# On the mean nearest-neighbour distance and surface energy of films with (110) faces

Calculations with UPET 0.3.1 at the PET-OMat-S level furnish the mean nearest-neighbour distance and surface energy of the 18 films with (110) faces collected in the following table.

```
crystal         crystal structure    film  mean nearest-neighbour distance (Å)  surface energy (J/m²)
Ti2SnBrN3(110)             P4/mmm   4.3 Å                                2.112                   −0.2
ZnSe(110)             zinc blende   4.1 Å                                2.399                    0.2
TiSnS4(110)                  Imma   5.0 Å                                2.359                    0.2
GaAlAs2(110)               P4/mmm  13.4 Å                                2.588                    0.3
BaGe2(110)               I4_1/amd   5.0 Å                                2.793                    0.4
Al3InCu2(110)                Fmm2   8.7 Å                                2.544                    0.8
LiNi2Sn(110)              Heusler  10.6 Å                                2.521                    1.0
Th(110)                       fcc  10.5 Å                                3.447                    1.1
CoNiSi2(110)                 Pmm2   8.7 Å                                2.314                    1.2
YAlSi(110)                   Cmcm  11.2 Å                                2.717                    1.3
ScP(110)                rock salt   5.6 Å                                2.610                    1.6
TaAlCu2(110)               P4/mmm   6.1 Å                                2.544                    1.8
Al2RhIr(110)               P4/mmm   6.3 Å                                2.567                    1.8
FeRh(110)               CsCl type   4.2 Å                                2.537                    1.9
Pt3Ir(110)                 P4/mmm   4.0 Å                                2.644                    2.0
MnFeNi2(110)                 P4mm   3.5 Å                                2.409                    2.3
Ta2NbRu3(110)              P4/mmm   6.4 Å                                2.648                    2.3
CaB6(110)                   Pm-3m   8.8 Å                                1.859                    2.8
```

No evident connection between the surface energy and the mean nearest-neighbour distance emerges from these values. If one separates the 3 crystals that contain tin from the others, the mean surface energy is 0.3 J/m² in the first group and 1.5 J/m² in the second.